# Tabulated band gap and ionisation energy of films that contain tellurium

Calculations with PBEsol in VASP 6.6.1 provided the band gap and ionisation energy of 7 films that contain tellurium, which are listed in the table below. The structures were taken from an earlier relaxation with PBE.

\begin{tabular}{lrrrr}
\hline
crystal & crystal structure & film & band gap (eV) & ionisation energy (eV) \\
\hline
ZnBe3Te2S2(11-20) & R3m & 9.6 Å & 1.714 & 5.4 \\
Zn4CdTe5(100) & I-4m2 & 6.6 Å & 1.541 & 5.2 \\
GeSnTeS(010) & Cm & 8.4 Å & 0.807 & 4.8 \\
B2Te5(100) & I4/m & 16.0 Å & 0.602 & 5.0 \\
Al2TeC(11-20) & R3m & 11.0 Å & 0.572 & 4.6 \\
RbCuTe(100) & P4/nmm & 4.7 Å & 0.525 & 2.4 \\
As2Te3(100) & C2/m & 13.9 Å & 0.491 & 4.9 \\
\hline
\end{tabular}

The highest ionisation energy in the table belongs to ZnBe3Te2S2(11-20) (5.4 eV), the lowest to RbCuTe(100) (2.4 eV). For most pairs of crystals, the one with the higher ionisation energy also has the larger band gap. As2Te3(100) and Al2TeC(11-20) run against this tendency. As2Te3(100) has the higher ionisation energy of the two (4.9 eV and 4.6 eV), while its band gap is smaller (0.491 eV and 0.572 eV).